Calculated ionisation energy and electron affinity for single layers

We calculated the ionisation energy and electron affinity of 6 single layers with HSE06@PBE, using GPAW. The results are collected in the table. The structures used here had been relaxed beforehand with PBE.

```
crystal	ionisation energy (eV)	electron affinity (eV)
Pb2SO	4.9	2.77
GeTe	4.4	3.19
Si2AsP	5.9	3.42
CdSn2PbCl8	7.5	3.84
AlInSe2	6.2	3.88
Zr2Hf2Se3S5	6.5	4.79
```

As a tendency, a higher ionisation energy went with a larger electron affinity in this table. An exception to this was found in Pb2SO compared with GeTe: 4.9 eV against 4.4 eV for the ionisation energy, which is higher for Pb2SO, but 2.77 eV against 3.19 eV for the electron affinity, which is smaller for Pb2SO. Of the crystals in the table, Zr2Hf2Se3S5 had the largest electron affinity (4.79 eV) and Pb2SO the smallest electron affinity (2.77 eV).